# Germanium-doped crystals, calculated maximum gap near the Fermi level and substitution energy

We calculated the maximum gap near the Fermi level and substitution energy of 11 germanium-doped crystals with PBEsol, using Quantum ESPRESSO 7.5. The results are collected in the table.

| crystal | crystal structure | defect | max. gap near the Fermi level (eV) | substitution energy (eV) |
|---|---|---|---|---|
| ZrHfSi2O8 | I-4m2 | Ge-doped, cell of 36 atoms | 4.754 | 3.840 |
| BN | wurtzite | Ge-doped, cell of 36 atoms | 4.524 | 8.804 |
| RbMgBO3 | P6_3/mmc | Ge-doped, cell of 36 atoms | 2.485 | 3.980 |
| HfSiSn2O8 | Cmm2 | Ge-doped, cell of 48 atoms | 2.010 | 0.408 |
| GaN | zinc blende | Ge-doped, cell of 32 atoms | 1.609 | 2.034 |
| Al2Ga3As2P3 | Cm | Ge-doped, cell of 30 atoms | 1.143 | 1.843 |
| AlGa2P3 | P3m1 | Ge-doped, cell of 24 atoms | 0.895 | 1.464 |
| Al3Sb2P | I-4m2 | Ge-doped, cell of 30 atoms | 0.800 | 1.469 |
| AlGa2As3 | Imm2 | Ge-doped, −1% biaxial strain in the (001) plane, cell of 30 atoms | 0.774 | 1.274 |
| Ga2AsP | P3m1 | Ge-doped, cell of 36 atoms | 0.552 | 1.285 |
| Ga3AlAs4 | Pmm2 | Ge-doped, cell of 32 atoms | 0.464 | 1.393 |

Crystals with a higher substitution energy mostly had a larger maximum gap near the Fermi level as well, though not in every case. Comparing Ge-doped Al3Sb2P with Ge-doped HfSiSn2O8 gave an exception. Ge-doped Al3Sb2P had a higher substitution energy, 1.469 eV against 0.408 eV, and still a maximum gap near the Fermi level that was smaller, 0.800 eV against 2.010 eV. Likewise, Ge-doped Ga3AlAs4 had a higher substitution energy than Ge-doped AlGa2As3, 1.393 eV as opposed to 1.274 eV, while the maximum gap near the Fermi level of Ge-doped Ga3AlAs4 was smaller than that of Ge-doped AlGa2As3, 0.464 eV as opposed to 0.774 eV. The substitution energy ranged from 0.408 eV for Ge-doped HfSiSn2O8 to 8.804 eV for Ge-doped BN. We split the table into the 6 crystals that contain gallium and the rest. Their mean substitution energies were 1.549 eV and 3.700 eV.

Defect energies are for neutral defects, with atoms exchanged with the pure elements.